The table lists band gaps for 8 crystals that contain oxygen, calculated with LDA in GPAW. Structures were relaxed beforehand with PBE. The mean atomic mass follows directly from each formula and is not an output of the calculations.

```
crystal    structure  band gap (eV)  mean atomic mass (u)
CoRePb2O6       I4/m          0.000                    76
HfNbW2O8        C2/m          0.000                    64
Sr2HfTiO6       P4mm          2.476                    50
KZn4AsO3       P-6m2          0.000                    47
MgZn7O8         P3m1          0.822                    38
AlGaO3           R-3          3.696                    29
ZrSi3O8         P3m1          4.426                    25
SiO2          Pna2_1          5.435                    20
```

A higher mean atomic mass generally goes with a smaller band gap here, though not in every case. An exception: Sr2HfTiO6 has a higher mean atomic mass than KZn4AsO3 (50 u against 47 u), yet its band gap is larger (2.476 eV against 0.000 eV).

Band gaps calculated with LDA are usually smaller than measured ones.